Computed formation energy, density and band gap for crystals of space group I-42m

For this sheet I ran WC calculations in SIESTA 5.4.2 on 7 crystals of space group I-42m. The table gives the resulting formation energy, density and band gap.

```
crystal     formation energy (eV/atom)  density (g/cm³)  band gap (eV)
BaSrZr2O6                        -3.52            5.869          3.430
Cu2HgSnSe4                       -0.22            6.362          0.000
Zn3BeO4                          -1.84            5.410          1.732
Cu2HgSiSe4                       -0.24            6.260          0.000
Mg3BeO4                          -2.65            2.834          3.747
In2HgTe4                         -0.27            6.485          0.324
NaScRu2O6                        -1.74            5.554          0.000
```

Averaged over the 4 crystals that contain oxygen, the band gap is 2.227 eV. The remaining crystals average 0.108 eV. The band gap and the formation energy tend to move in opposite directions: where the band gap is larger, the formation energy is mostly lower. One counterexample is Mg3BeO4 compared with BaSrZr2O6. Its band gap is larger (3.747 eV versus 3.430 eV), while its formation energy is higher (-2.65 eV/atom versus -3.52 eV/atom).